Table of crystals that contain oxygen with degree of spin polarisation near the Fermi level and volume per atom

This table holds degree of spin polarisation near the Fermi level and volume per atom of 10 crystals that contain oxygen. None of it is measured. I calculated everything with PBEsol in VASP.

| crystal | structure | degree of spin polarisation (%) | volume per atom (Å³) |
|---|---|---|---|
| ZnCuSi2O6 | R3 | 99.9 | 9.0 |
| NbMn2FeO6 | R3 | 81.4 | 10.4 |
| Sr2CoNiO6 | P4/mmm | 76.7 | 10.8 |
| Nd2FeO4 | I4/mmm | 69.5 | 12.8 |
| Mn3Cd2O5 | I4/mmm | 64.9 | 11.8 |
| AlCoO3 | cubic perovskite | 62.1 | 9.4 |
| Y2TiAlO6 | Fm-3m | 35.4 | 10.6 |
| La2MoN2O2 | P-6m2 | 31.4 | 14.8 |
| Ba2VMoO6 | P4/mmm | 19.5 | 12.4 |
| LaZnFeO4 | R3m | 15.9 | 13.4 |

The volume per atom ranges from 9.0 Å³ for ZnCuSi2O6 to 14.8 Å³ for La2MoN2O2. Where the volume per atom is larger, the degree of spin polarisation near the Fermi level is mostly lower. One exception: Sr2CoNiO6 has a larger volume per atom than AlCoO3, 10.8 Å³ against 9.4 Å³, but its degree of spin polarisation near the Fermi level is higher, 76.7 % against 62.1 %. The volume per atom hardly differs between Sr2CoNiO6 (10.8 Å³) and Y2TiAlO6 (10.6 Å³). The degree of spin polarisation near the Fermi level does: 76.7 % against 35.4 %.